### Ionisation energy, minimum direct gap and electron affinity of films that contain sulfur

Below are 14 films that contain sulfur. For each one the table gives the ionisation energy, minimum direct gap and electron affinity, as calculated with HSE03 in VASP. The structures used here had been relaxed beforehand with a different method, PBEsol.

| crystal | crystal structure | film | ionisation energy (eV) | minimum direct gap (eV) | electron affinity (eV) |
|---|---|---|---|---|---|
| Pb2TeS(110) | P4/mmm | 9.4 Å | 4.402 | 0.5 | 3.890 |
| Pb4SeS3(11-20) | R-3m | 8.4 Å | 4.917 | 1.7 | 3.265 |
| CdPbSeS(11-20) | R3m | 8.2 Å | 5.200 | 2.1 | 3.415 |
| Pb3SeS2(10-10) | P-3m1 | 7.3 Å | 5.389 | 1.4 | 4.028 |
| Cu2SnS3(010) | Cc | 17.1 Å | 5.474 | 0.7 | 4.824 |
| CdHgSeS(11-20) | R3m | 4.2 Å | 6.020 | 2.2 | 3.809 |
| Zn2TeS(11-20) | P3m1 | 6.1 Å | 6.036 | 3.0 | 3.215 |
| MgHg2SeS2(100) | I-4m2 | 8.4 Å | 6.069 | 1.7 | 4.348 |
| TiSnS4(110) | Imma | 5.0 Å | 6.426 | 1.4 | 5.042 |
| Cd2SeS(11-20) | – | 8 Å, Se at the surface | 6.452 | 2.6 | 3.850 |
| Mg4CdS5(100) | I-4m2 | 6.0 Å | 6.514 | 3.4 | 3.090 |
| Zn3BeSeS3(11-20) | P3m1 | 5.6 Å | 6.582 | 3.5 | 3.123 |
| CdZnS2(11-20) | P3m1 | 7.9 Å | 6.667 | 3.1 | 3.576 |
| LiAlS2(11-20) | P3m1 | 7.5 Å | 6.731 | 3.6 | 3.217 |

In most cases, the crystals with a larger minimum direct gap also show a higher ionisation energy. Exceptions exist. Take CdPbSeS(11-20): its minimum direct gap, 2.1 eV, is larger than that of TiSnS4(110), 1.4 eV. Yet its ionisation energy, 5.200 eV, is lower than that of TiSnS4(110), 6.426 eV. At the top end of the ionisation energy range sits LiAlS2(11-20) with 6.731 eV, and at the bottom end sits Pb2TeS(110) with 4.402 eV. Of the crystals listed, 4 contain lead. Their mean ionisation energy is 4.977 eV, while the others have a mean of 6.297 eV.